Crystals of space group R3m that contain nitrogen compared by lattice parameter a and Fermi velocity

For a first look at crystals of space group R3m that contain nitrogen, the table shows the lattice parameter a and Fermi velocity of 10 of them, as calculated with rev-vdW-DF2 in VASP.

```json
[
  {"crystal": "InAuIN", "a (Å)": 3.7291, "mean Fermi velocity (×10⁵ m/s)": 2.62},
  {"crystal": "AlInBrN", "a (Å)": 3.5610, "mean Fermi velocity (×10⁵ m/s)": 5.34},
  {"crystal": "AlCuBrN", "a (Å)": 3.4863, "mean Fermi velocity (×10⁵ m/s)": 3.04},
  {"crystal": "CrCuIN", "a (Å)": 3.4261, "mean Fermi velocity (×10⁵ m/s)": 2.46},
  {"crystal": "RuPbN2", "a (Å)": 3.2684, "mean Fermi velocity (×10⁵ m/s)": 2.36},
  {"crystal": "RuSnN2", "a (Å)": 3.2341, "mean Fermi velocity (×10⁵ m/s)": 2.62},
  {"crystal": "GaAuIN", "a (Å)": 3.1763, "mean Fermi velocity (×10⁵ m/s)": 6.08},
  {"crystal": "AlAuIN", "a (Å)": 3.1252, "mean Fermi velocity (×10⁵ m/s)": 6.35},
  {"crystal": "TiTaCN", "a (Å)": 3.0837, "mean Fermi velocity (×10⁵ m/s)": 6.56},
  {"crystal": "Co2NF", "a (Å)": 2.9956, "mean Fermi velocity (×10⁵ m/s)": 2.17}
]
```

If you compare the lattice parameter a with the Fermi velocity, no clear pattern shows up in this table. The largest lattice parameter a belongs to InAuIN (3.7291 Å), and the smallest to Co2NF (2.9956 Å).